Computed maximum atomic spin moment and density of states near the Fermi level for a set of films that contain arsenic

The table lists the maximum atomic spin moment and density of states near the Fermi level of 8 films that contain arsenic, calculated with PBE in SIESTA. Before the calculations reported here, each structure was relaxed using PBEsol.

<table>
<tr><th>crystal</th><th>crystal structure</th><th>film</th><th>max. spin moment of an atom (μB)</th><th>DOS within 0.2 eV of the Fermi level (states/eV per atom)</th></tr>
<tr><td>V3AsP2(10-10)</td><td>–</td><td>8 Å, As at the surface</td><td>0.777</td><td>0.8</td></tr>
<tr><td>KFe2As2(101)</td><td>I4/mmm</td><td>7.1 Å</td><td>2.296</td><td>0.8</td></tr>
<tr><td>RbFe2As2(101)</td><td>I4/mmm</td><td>7.2 Å</td><td>2.442</td><td>0.8</td></tr>
<tr><td>CsFe2SiAs(100)</td><td>I4mm</td><td>5.5 Å</td><td>2.448</td><td>0.4</td></tr>
<tr><td>Ba3Mn6As2P4(101)</td><td>–</td><td>11 Å, As at the surface</td><td>3.090</td><td>0.7</td></tr>
<tr><td>MnAs(100)</td><td>Pnma</td><td>5.4 Å</td><td>3.326</td><td>0.7</td></tr>
<tr><td>LiMnAs(100)</td><td>P4/nmm</td><td>3.8 Å</td><td>3.338</td><td>0.6</td></tr>
<tr><td>BaCr2As2(101)</td><td>I4/mmm</td><td>3.8 Å</td><td>3.807</td><td>0.3</td></tr>
</table>

The maximum atomic spin moment is largest for BaCr2As2(101) and smallest for V3AsP2(10-10), at 3.807 μB and 0.777 μB respectively. The table shows a broad inverse relation between density of states near the Fermi level and maximum atomic spin moment: a higher density of states near the Fermi level usually accompanies a smaller maximum atomic spin moment. The trend does not hold for MnAs(100) relative to CsFe2SiAs(100): density of states near the Fermi level 0.7 states/eV per atom against 0.4 states/eV per atom, maximum atomic spin moment 3.326 μB against 2.448 μB. The crystal with the higher density of states near the Fermi level thus has the larger maximum atomic spin moment.